Computed maximum gap near the Fermi level, distance to the site's neighbours and change in volume per atom, antimony-doped crystals

Calculated values of maximum gap near the Fermi level, distance to the site's neighbours and change in volume per atom follow for 13 antimony-doped crystals. Method: PBEsol. Program: VASP.

<table>
<tr><th>crystal</th><th>crystal structure</th><th>defect</th><th>max. gap near the Fermi level (eV)</th><th>mean distance to neighbours (Å)</th><th>change in volume (%)</th></tr>
<tr><td>MgCdTe2</td><td>P-4m2</td><td>Sb-doped, cell of 32 atoms</td><td>1.25</td><td>2.758</td><td>-0.013</td></tr>
<tr><td>ZnSnP2</td><td>I-42d</td><td>Sb-doped, cell of 32 atoms</td><td>0.32</td><td>2.603</td><td>0.655</td></tr>
<tr><td>SnC</td><td>P3m1</td><td>Sb-doped, cell of 30 atoms</td><td>0.63</td><td>2.163</td><td>0.665</td></tr>
<tr><td>Si7Ge</td><td>Pmm2</td><td>Sb-doped, cell of 32 atoms</td><td>0.27</td><td>2.574</td><td>1.141</td></tr>
<tr><td>SrTiO3</td><td>cubic perovskite</td><td>Sb-doped, cell of 35 atoms</td><td>2.28</td><td>1.966</td><td>1.657</td></tr>
<tr><td>BAs</td><td>zinc blende</td><td>Sb-doped, cell of 32 atoms</td><td>1.04</td><td>2.210</td><td>1.847</td></tr>
<tr><td>Lu2MgS4</td><td>spinel</td><td>Sb-doped, cell of 28 atoms</td><td>1.00</td><td>2.624</td><td>2.001</td></tr>
<tr><td>SiC</td><td>R3m</td><td>Sb-doped, cell of 40 atoms</td><td>1.79</td><td>2.066</td><td>2.275</td></tr>
<tr><td>Al5AsP4</td><td>I-4m2</td><td>Sb-doped, cell of 30 atoms</td><td>1.26</td><td>2.595</td><td>2.418</td></tr>
<tr><td>KAlSiO4</td><td>P6_3</td><td>Sb-doped, cell of 42 atoms</td><td>2.28</td><td>1.954</td><td>2.971</td></tr>
<tr><td>Si2Ge3SnN8</td><td>R3m</td><td>Sb-doped, cell of 28 atoms</td><td>1.94</td><td>2.107</td><td>4.790</td></tr>
<tr><td>SiO2</td><td>P4_12_12</td><td>Sb-doped, cell of 24 atoms</td><td>3.22</td><td>1.976</td><td>5.176</td></tr>
<tr><td>Si3SnO8</td><td>Cmmm</td><td>Sb-doped, cell of 24 atoms</td><td>1.38</td><td>2.070</td><td>9.270</td></tr>
</table>

A larger maximum gap near the Fermi level tends to go with a smaller distance to the site's neighbours, though not in every case. One exception: Sb-doped MgCdTe2 has a larger maximum gap near the Fermi level than Sb-doped Si7Ge, 1.25 eV against 0.27 eV, but a larger distance to the site's neighbours, 2.758 Å against 2.574 Å. Of the crystals listed, Sb-doped SiO2 has the largest maximum gap near the Fermi level (3.22 eV). The smallest belongs to Sb-doped Si7Ge (0.27 eV). Among the crystals, the 4 that contain oxygen average 2.29 eV in maximum gap near the Fermi level. The others average 1.06 eV.